### Computed values of effective electron mass and band gap for crystals that contain aluminium

Listed below are 6 crystals that contain aluminium with their effective electron mass and band gap, as computed with LDA in GPAW. The structures used here had been relaxed previously with a separate method, r2SCAN. The column of mean atomic mass depends only on the formula of each crystal, not on the calculations.

```
crystal,electron mass (mₑ),band gap (eV),mean atomic mass (u)
AlGaAg2Te4 (I-4),0.061,0.5,102.9
Al3Sb2As (I-4m2),0.102,0.9,66.6
Al8AsP7 (Cm),0.311,1.4,31.7
AlInS3 (Cc),0.271,1.4,47.6
LaYAl2O6 (R32),1.193,4.4,37.8
YAl3O6 (R3),0.443,5.0,26.6
```

The table shows a tendency for the effective electron mass to rise with the band gap. YAl3O6 departs from this tendency: its band gap is larger than that of LaYAl2O6 (5.0 eV against 4.4 eV), yet its effective electron mass is smaller (0.443 mₑ against 1.193 mₑ). The band gap ranges from 0.5 eV for AlGaAg2Te4 to 5.0 eV for YAl3O6.

Measured band gaps are usually larger than those calculated with LDA.